How sheets that contain sulfur compare in interlayer binding energy and band gap

Here we compare 6 sheets that contain sulfur by their interlayer binding energy and band gap. Every value comes from an LDA calculation in SIESTA 5.4.2.

```
crystal                        form  binding energy of the two layers (J/m²)  band gap (eV)
NbS2      parallel, S over a hollow                                    0.370           0.00
TaS2      parallel, S over a hollow                                    0.353           0.00
MoTeS          parallel, Te over Mo                                    0.326           0.00
MoSeS     parallel, S over a hollow                                    0.311           0.85
MoS2         turned 180°, S over Mo                                    0.287           1.13
SnBiSbS4         parallel, S over S                                    0.120           0.50
```

- The table shows an opposing tendency: a larger band gap usually goes with a lower interlayer binding energy.
- With a band gap of 0.85 eV, MoSeS outranks SnBiSbS4 at 0.50 eV. Its interlayer binding energy, however, comes out higher: 0.311 J/m² for MoSeS against 0.120 J/m² for SnBiSbS4.
- Among the crystals, 3 contain molybdenum. Their mean band gap is 0.66 eV, against 0.17 eV for all the others.